### Calculated lattice parameter c, formation energy, lattice parameter b and volume per atom for crystals of space group Ccce

For 13 crystals of space group Ccce, the lattice parameter c, formation energy, lattice parameter b and volume per atom were calculated with PET-OMat-S using UPET 0.3.1. The values are given below.

```
crystal,c (Å),formation energy (eV/atom),b (Å),volume per atom (Å³)
Al4Co,5.5373,-0.09,10.86,16.4
Al4Cu,5.6110,0.01,10.93,16.9
IrSn4,6.4595,-0.19,11.38,23.7
Al4Pt,5.6508,-0.39,11.49,17.8
Mg4Pd,6.1938,-0.19,11.50,22.4
Ga4Au,5.7773,-0.11,11.61,19.3
PdSn4,6.5492,-0.24,11.62,24.9
Al4Pd,5.5585,-0.25,11.67,17.7
PtSn4,6.5413,-0.29,11.68,24.8
NiSn4,6.3224,-0.11,11.72,23.4
Al4Au,5.6175,-0.13,11.81,18.3
CuSn4,6.3506,0.01,12.45,25.0
PtPb4,6.8199,-0.13,12.52,29.0
```

The smallest volume per atom is obtained for Al4Co (16.4 Å³) and the largest volume per atom for PtPb4 (29.0 Å³). On the whole, lattice parameter c increases along with volume per atom: where the volume per atom is larger, the lattice parameter c is usually larger too. A counterexample is given by CuSn4 and PtSn4. Although CuSn4 has the larger volume per atom (25.0 Å³ against 24.8 Å³), a smaller lattice parameter c is obtained for it (6.3506 Å against 6.5413 Å).